With r2SCAN in VASP 6.6.1, the mean nearest-neighbour distance, density of states near the Fermi level and surface energy were calculated for 11 films with (001) faces, and the table collects the results.

| crystal | crystal structure | film | mean nearest-neighbour distance (Å) | DOS within 0.2 eV of the Fermi level (states/eV per atom) | surface energy (J/m²) |
|---|---|---|---|---|---|
| LaBi(001) | rock salt | 13.1 Å | 3.2846 | 0.06 | 0.5 |
| LuBi(001) | rock salt | 9.2 Å | 3.0457 | 0.11 | 0.6 |
| LaC2(001) | I4/mmm | 13.1 Å | 1.7137 | 0.33 | 0.9 |
| YS(001) | rock salt | 5.5 Å | 2.7590 | 0.34 | 0.6 |
| MgAl2Cu(001) | Cmcm | 14.1 Å | 2.5262 | 0.35 | 1.6 |
| PdSe2(001) | Pa-3 | 9.3 Å | 2.4523 | 0.41 | 0.3 |
| CoNiSi2(001) | P2_1 | 4.4 Å | 2.2643 | 0.51 | 1.4 |
| RuO2(001) | rutile | 6.2 Å | 1.8611 | 0.57 | 2.0 |
| PaC2(001) | I4/mmm | 15.2 Å | 1.6837 | 0.92 | 1.7 |
| Rh(001) | fcc | 13.2 Å | 2.6583 | 1.39 | 2.6 |
| Zr(001) | fcc | 11.2 Å | 3.1052 | 1.74 | 1.5 |

On the whole, the surface energy rises with the density of states near the Fermi level, though not in every case. An exception is PdSe2(001): its density of states near the Fermi level is higher than that of LaC2(001) (0.41 states/eV per atom against 0.33 states/eV per atom), yet its surface energy is lower (0.3 J/m² against 0.9 J/m²).

A further exception is Zr(001). Its density of states near the Fermi level of 1.74 states/eV per atom is higher than that of RuO2(001) (0.57 states/eV per atom), yet its surface energy of 1.5 J/m² is lower than the 2.0 J/m² of RuO2(001). In the table, the highest density of states near the Fermi level belongs to Zr(001) (1.74 states/eV per atom) and the lowest density of states near the Fermi level to LaBi(001) (0.06 states/eV per atom).